### Computed formation energy and minimum direct gap of crystals that contain oxygen

Using Quantum ESPRESSO with PBEsol, I obtained formation energy and minimum direct gap for 9 crystals that contain oxygen. These are listed in the table.

```
crystal,structure,formation energy (eV/atom),minimum direct gap (eV)
Mg2Cd3O5,I-4m2,-1.641,0.380
VInCd2O6,C2/m,-1.614,1.225
Li6BiAsO8,P2,-1.715,1.970
BaAlInO4,R3m,-2.211,2.161
KLiNb2O6,R3,-2.572,2.762
Ba2Cl2O,Cmmm,-2.547,3.181
YScO3,Imma,-3.597,3.582
Mg3Al2O6,R3m,-2.793,3.665
Li2CO3,C2/c,-1.972,5.191
```

The formation energy and the minimum direct gap tend to move in opposite directions: a higher formation energy usually comes with a smaller minimum direct gap. Li2CO3 and KLiNb2O6 are an exception. Li2CO3 has the higher formation energy (-1.972 eV/atom against -2.572 eV/atom). Yet its minimum direct gap is larger, at 5.191 eV against 2.762 eV. The largest value of minimum direct gap in this set, 5.191 eV, is that of Li2CO3. The smallest, 0.380 eV, is that of Mg2Cd3O5.